Here we give the elastic constant C33, Poisson's ratio and minimum optical phonon frequency for 11 crystals that contain indium. These are calculated values, obtained with MACE-MPA-0 in MACE.

<table>
<tr><th>crystal</th><th>structure</th><th>C33 (GPa)</th><th>Poisson's ratio</th><th>min. optical phonon at Γ (cm⁻¹)</th></tr>
<tr><td>Sc2Ga3In3O12</td><td>R3</td><td>227.45</td><td>0.3175</td><td>100</td></tr>
<tr><td>MgIn2SbP</td><td>P6_3mc</td><td>73.03</td><td>0.3516</td><td>24</td></tr>
<tr><td>Sc2AlInS6</td><td>R3</td><td>122.26</td><td>0.3218</td><td>86</td></tr>
<tr><td>InAsO3</td><td>R3m</td><td>93.80</td><td>0.3586</td><td>122</td></tr>
<tr><td>InBSbN</td><td>R3m</td><td>125.91</td><td>0.3398</td><td>65</td></tr>
<tr><td>In3Au2</td><td>P-3m1</td><td>46.32</td><td>0.4270</td><td>31</td></tr>
<tr><td>ScAlIn2N4</td><td>R3m</td><td>374.24</td><td>0.2701</td><td>90</td></tr>
<tr><td>In2SbP</td><td>P3m1</td><td>95.79</td><td>0.3250</td><td>46</td></tr>
<tr><td>AlGa2In2N5</td><td>R-3m</td><td>414.54</td><td>0.2737</td><td>60</td></tr>
<tr><td>InBAsN</td><td>P3m1</td><td>153.62</td><td>0.3398</td><td>78</td></tr>
<tr><td>ScInN2</td><td>P4/nmm</td><td>256.92</td><td>0.2432</td><td>103</td></tr>
</table>

The highest elastic constant C33 in the table, 414.54 GPa, is found for AlGa2In2N5. At the other end, In3Au2 has the lowest elastic constant C33, 46.32 GPa. On the whole, the higher the Poisson's ratio, the lower the elastic constant C33. Compare AlGa2In2N5 and ScInN2. The Poisson's ratio of AlGa2In2N5 (0.2737) is higher than that of ScInN2 (0.2432), but the elastic constant C33 of AlGa2In2N5 (414.54 GPa) is higher than that of ScInN2 (256.92 GPa). Among the crystals that contain aluminium, 3 in number, the mean elastic constant C33 is 303.68 GPa, against 134.10 GPa among the others.

These results say nothing about whether each crystal can be made, and some of them exist only on paper.